**Calculated band gap and density for crystals of space group C2 that contain oxygen**

The table below lists the band gap and density of 12 crystals of space group C2 that contain oxygen, all calculated with PBEsol in VASP.

```
crystal,band gap (eV),density (g/cm³)
YTiTa2O8,0.000,7.71
Nb6SiC2O3,0.000,7.63
In2Au2Se3O3,0.200,8.17
Ag2BiSbO4,0.775,7.36
MgHgAs2O7,1.553,5.72
Si3PbO8,1.978,3.78
HfTiO4,2.459,6.38
Na3LiV4O12,3.085,2.94
ScIn3Si4O14,3.179,4.59
LuYGe2O7,3.805,5.73
Na2TaNbO6,3.914,5.11
YSc2AlSi4O14,4.342,3.60
```

The density ranges from 2.94 g/cm³ for Na3LiV4O12 up to 8.17 g/cm³ for In2Au2Se3O3. In general, the density goes down as the band gap goes up, although not in every case. This does not hold for LuYGe2O7 and Si3PbO8, though: the band gap of LuYGe2O7 is larger (3.805 eV compared with 1.978 eV), yet its density is higher than that of Si3PbO8 (5.73 g/cm³ compared with 3.78 g/cm³).